The table lists distance to the site's neighbours and change in volume per atom for 8 point defects in crystals that contain germanium, calculated with PBEsol in the unnamed plane-wave code.

```
crystal	crystal structure	defect	mean distance to neighbours (Å)	change in volume (%)
Si3Ge3SnC	Pmm2	8.33% Al	2.162	0.4
Si2Ge3C	P3m1	Ga-doped, cell of 54 atoms	2.327	0.0
Zr3SiGe2N8	Imm2	Bi-doped, cell of 28 atoms	2.334	2.6
Si4Ge5Sn	R3m	Al-doped, cell of 40 atoms	2.443	0.3
Si5Ge6Pb	P3m1	P-doped, cell of 36 atoms	2.521	-0.3
CoPtSiGe	Pmc2_1	Ni-doped, cell of 32 atoms	2.550	0.2
NiPdGe2	P2_1/m	12.5% Ga	2.590	-0.3
Ge2Sn3	Cm	25% Si	2.900	-1.3
```

Crystals with a larger distance to the site's neighbours mostly have a smaller change in volume per atom. The comparison between Al-doped Si4Ge5Sn and Ga-doped Si2Ge3C breaks the pattern. The distance to the site's neighbours is 2.443 Å for Al-doped Si4Ge5Sn and 2.327 Å for Ga-doped Si2Ge3C, but the change in volume per atom of Al-doped Si4Ge5Sn, 0.3 %, is larger than the 0.0 % found for Ga-doped Si2Ge3C. Ga-doped Si2Ge3C and Bi-doped Zr3SiGe2N8 have nearly the same distance to the site's neighbours (2.327 Å and 2.334 Å), but their change in volume per atom differs clearly: 0.0 % against 2.6 %.